Calculated maximum atomic spin moment, density of states near the Fermi level and work function of films with (0001) faces

The values below are calculated with PBEsol in GPAW and cover the maximum atomic spin moment, density of states near the Fermi level and work function of 9 films with (0001) faces.

```
crystal       crystal structure                     film  max. spin moment of an atom (μB)  DOS within 0.2 eV of the Fermi level (states/eV per atom)  work function (eV)
Fe2Ni(0001)           CdI2 type                    4.8 Å                             2.843                                                       0.94                 4.2
GaCo3(0001)            P6_3/mmc                    4.0 Å                             1.591                                                       1.23                 4.9
Fe3Mo(0001)            P6_3/mmc                    4.0 Å                             0.251                                                       1.48                 5.0
CoNi2(0001)                   –  12 Å, Ni at the surface                             1.748                                                       1.27                 5.0
Ni2Au(0001)                   –  12 Å, Au at the surface                             0.690                                                       1.43                 5.1
Co(0001)                    hcp                    5.9 Å                             1.774                                                       1.15                 5.2
Ni(0001)                    hcp                   10.0 Å                             0.706                                                       1.95                 5.3
CoNiPt(0001)                  –  12 Å, Pt at the surface                             1.796                                                       1.13                 5.3
Co2Cu3(0001)                  –  10 Å, Co at the surface                             1.747                                                       0.92                 5.3
```

The data show a broad trend in which the maximum atomic spin moment is smaller where the density of states near the Fermi level is higher. The tendency does not hold for Co(0001) and Co2Cu3(0001). With a density of states near the Fermi level of 1.15 states/eV per atom, Co(0001) exceeds Co2Cu3(0001) (0.92 states/eV per atom) in this respect, but its maximum atomic spin moment of 1.774 μB is larger than that of Co2Cu3(0001), which is 1.747 μB.